**Computed band gap and mean nearest-neighbour distance for crystals of space group Pm**

We calculated the band gap and mean nearest-neighbour distance of 16 crystals of space group Pm with rev-vdW-DF2, using CP2K 2026.2. The results are given in the table.

| crystal | band gap (eV) | mean nearest-neighbour distance (Å) |
|---|---|---|
| RbAuH2S2 | 1.0 | 1.8223 |
| SiGe3Sn2N8 | 1.2 | 1.8564 |
| AlIn3As2P2 | 0.3 | 2.5057 |
| Nb3Ga3N8 | 1.5 | 1.9463 |
| Pt3IrSi2Ge2 | 0.0 | 2.4458 |
| HfTiSn2Se3S5 | 0.0 | 2.5520 |
| SnPb3Te2Se2 | 0.3 | 3.0666 |
| Ti2W2SeS7 | 0.0 | 2.4271 |
| Nb5Pt3Si8 | 0.0 | 2.4970 |
| Si2Ge3SnN8 | 2.0 | 1.8135 |
| Hf2P3I3 | 0.3 | 2.5479 |
| AlGaIn2As2P2 | 0.3 | 2.4653 |
| Nb3WTe7S | 0.0 | 2.7496 |
| Ta3WTe7S | 0.0 | 2.7436 |
| Hf2Sn2Se3S5 | 0.0 | 2.5870 |
| NaAuH2S2 | 0.9 | 1.7787 |

The band gap tends to fall as the mean nearest-neighbour distance rises. SnPb3Te2Se2 and Pt3IrSi2Ge2 go against this tendency. The mean nearest-neighbour distance of SnPb3Te2Se2 is larger (3.0666 Å against 2.4458 Å), yet its band gap is larger (0.3 eV against 0.0 eV). Of all entries, SnPb3Te2Se2 has the largest mean nearest-neighbour distance (3.0666 Å). NaAuH2S2 has the smallest (1.7787 Å).